### Computed volume per atom, elastic constant C33 and elastic constant C12 for crystals that contain silicon

What the table holds is the volume per atom, elastic constant C33 and elastic constant C12 of 9 crystals that contain silicon, and every value comes from a MACE-MPA-0 calculation run in MACE.

| crystal | structure | volume per atom (Å³) | C33 (GPa) | C12 (GPa) |
|---|---|---|---|---|
| HfWSi | I4mm | 16.5 | 176.2 | 178.14 |
| CoRuSi4 | P4/mmm | 13.9 | 195.3 | 151.67 |
| CoNiOsSi6 | P3m1 | 13.9 | 259.7 | 146.15 |
| HfSiC2 | R3m | 13.5 | 288.0 | 139.38 |
| NbCo6Si6 | P6/mmm | 11.8 | 409.9 | 139.02 |
| Co2Ni2IrSi10 | R3m | 13.6 | 283.1 | 138.77 |
| HfCoPdSi2 | I-4m2 | 14.5 | 332.5 | 138.51 |
| Co2Si2Ge | I4/mmm | 14.0 | 199.3 | 113.78 |
| CoNiSi2Bi2 | R3m | 18.6 | 108.0 | 86.26 |

Of all the crystals here, CoNiSi2Bi2 gives the largest volume per atom, 18.6 Å³, and NbCo6Si6 the smallest volume per atom, 11.8 Å³. Most of the time, the crystal with the larger volume per atom is the one with the lower elastic constant C33. Take HfCoPdSi2 and CoRuSi4, though. The volume per atom of HfCoPdSi2 is larger, 14.5 Å³ to 13.9 Å³, but its elastic constant C33, at 332.5 GPa, is higher than the 195.3 GPa of CoRuSi4.